# Calculated elastic constant C13, elastic constant C12 and lattice parameter a for crystals of the NiAs type

The table lists elastic constant C13, elastic constant C12 and lattice parameter a for 13 crystals of the NiAs type. All values were calculated at the PBEsol level with VASP.

\begin{tabular}{lrrr}
\hline
crystal & C13 (GPa) & C12 (GPa) & a (Å) \\
\hline
AuHg & 65.22 & 85 & 4.3549 \\
CdTe & 43.57 & 49 & 4.2426 \\
LaP & 39.10 & 53 & 4.1599 \\
CdSe & 53.44 & 60 & 3.9929 \\
RhSn & 117.67 & 144 & 3.9057 \\
CdS & 60.07 & 68 & 3.8149 \\
SrO & 33.83 & 68 & 3.5309 \\
HfSe & 95.62 & 93 & 3.4109 \\
CdO & 96.82 & 106 & 3.2645 \\
NbS & 151.14 & 140 & 3.2509 \\
HfN & 142.08 & 156 & 3.1196 \\
WN & 312.45 & 281 & 2.8263 \\
CoRh & 115.41 & 160 & 2.6095 \\
\hline
\end{tabular}

Where the elastic constant C12 is higher, the elastic constant C13 is usually higher too. An example against the trend: CoRh has an elastic constant C12 of 160 GPa, NbS one of 140 GPa. The elastic constant C13 of CoRh is 115.41 GPa, which is lower than 151.14 GPa for NbS. The elastic constant C13 decreases steadily along CdO 96.82 GPa, CdS 60.07 GPa, CdSe 53.44 GPa, CdTe 43.57 GPa. The elastic constant C13 ranges from 33.83 GPa for SrO to 312.45 GPa for WN.